Table of electron affinity, ionisation energy and band gap for films that contain nitrogen

The electron affinity, ionisation energy and band gap in the following table are calculated values. They were obtained with HSE03 in VASP for 13 films that contain nitrogen. The structures used here come from an earlier relaxation with PBE, not with the method of the present calculations.

```
crystal           crystal structure                     film  electron affinity (eV)  ionisation energy (eV)  band gap (eV)
ScN(001)                          –  14 Å, Sc at the surface                   3.182                    3.95          0.771
MgSnN2(11-20)                  P3m1                    5.2 Å                   4.776                    5.66          0.881
YScN2(110)                   P4/mmm                    9.5 Å                   2.676                    3.60          0.927
AlBN2(11-20)                    R3m                    7.2 Å                   2.744                    5.51          2.764
SrSnN2(100)                  P4/nmm                    4.0 Å                   2.835                    3.91          1.078
GaAlN2(10-10)                  R-3m                    5.1 Å                   3.903                    4.15          0.251
In2PN(11-20)                   P3m1                    9.7 Å                   4.707                    5.28          0.575
Sc2Al3GaN6(100)                C2/m                   13.6 Å                   2.719                    4.25          1.527
BN(110)                 zinc blende                    9.0 Å                   3.981                    7.43          3.447
SiGeN2O(010)                     Cm                    6.0 Å                   4.515                    7.36          2.845
ScInN2(110)                  P4/mmm                    9.2 Å                   3.578                    4.19          0.615
Al2In2P3N(11-20)                  –    8 Å, N at the surface                   4.084                    5.46          1.377
AlN(11-20)                 wurtzite                    4.7 Å                   3.042                    5.99          2.951
```

On the whole, the band gap rises with the ionisation energy: where the ionisation energy is higher, the band gap is mostly larger too. In2PN(11-20) and SrSnN2(100) go against this tendency. The ionisation energy is 5.28 eV for In2PN(11-20) and 3.91 eV for SrSnN2(100), so it is higher for In2PN(11-20), but the band gap of In2PN(11-20) is smaller: 0.575 eV compared with 1.078 eV.

The ionisation energy ranges from 3.60 eV for YScN2(110) to 7.43 eV for BN(110). A close ionisation energy does not mean a close band gap. For AlBN2(11-20), the ionisation energy is 5.51 eV and the band gap 2.764 eV, for Al2In2P3N(11-20) the ionisation energy is 5.46 eV and the band gap 1.377 eV. On average, the ionisation energy is 4.00 eV for the 4 crystals that contain scandium. For the remaining crystals it is 5.64 eV.